**Crystals that contain tantalum: minimum direct gaps**

For 8 crystals that contain tantalum, we calculated the minimum direct gaps. The calculations used PBE and were carried out in ABINIT 10.8.3. The mean atomic mass needs no simulation. Each formula determines it.

| crystal | structure | minimum direct gap (eV) | mean atomic mass (u) |
|---|---|---|---|
| YTaO4 | P2/c | 4.4 | 56 |
| LuTaO4 | P2/c | 4.3 | 70 |
| TaAlO4 | P2/c | 3.9 | 45 |
| NaLiTa2O6 | Cmmm | 2.9 | 49 |
| LiTaNbAgO6 | R3 | 2.3 | 48 |
| Ta2Pb2O7 | Fd-3m | 1.7 | 81 |
| NaLiTa2O4 | P-3m1 | 1.7 | 57 |
| TaNbCu2O6 | R3 | 0.6 | 50 |

The mean atomic mass and the minimum direct gap do not follow each other in any obvious way. Of all the crystals here, YTaO4 has the largest minimum direct gap, at 4.4 eV. TaNbCu2O6 has the smallest, at 0.6 eV.